Computed data for crystals that contain platinum: density and Fermi velocity

Listed below are the density and Fermi velocity of 8 crystals that contain platinum. All values were calculated with PBEsol in VASP.

```
crystal     structure  density (g/cm³)  mean Fermi velocity (×10⁵ m/s)
PtGe      zinc blende           10.403                            9.45
AlCuPt           I4mm           11.778                            8.40
HgPtSi   half-Heusler           12.231                            8.39
Cu3Pt            C2/m           12.891                            6.75
LaZnPt2        P4/mmm           13.262                            6.25
NbPt        CsCl type           14.453                            4.58
PtRu        CsCl type           16.946                            3.99
NiPtRh2          P3m1           14.337                            2.60
```

As a tendency, a lower Fermi velocity is found together with a higher density. Against this tendency, NbPt has a higher density than NiPtRh2 (14.453 g/cm³ and 14.337 g/cm³) and still a higher Fermi velocity (4.58 ×10⁵ m/s and 2.60 ×10⁵ m/s).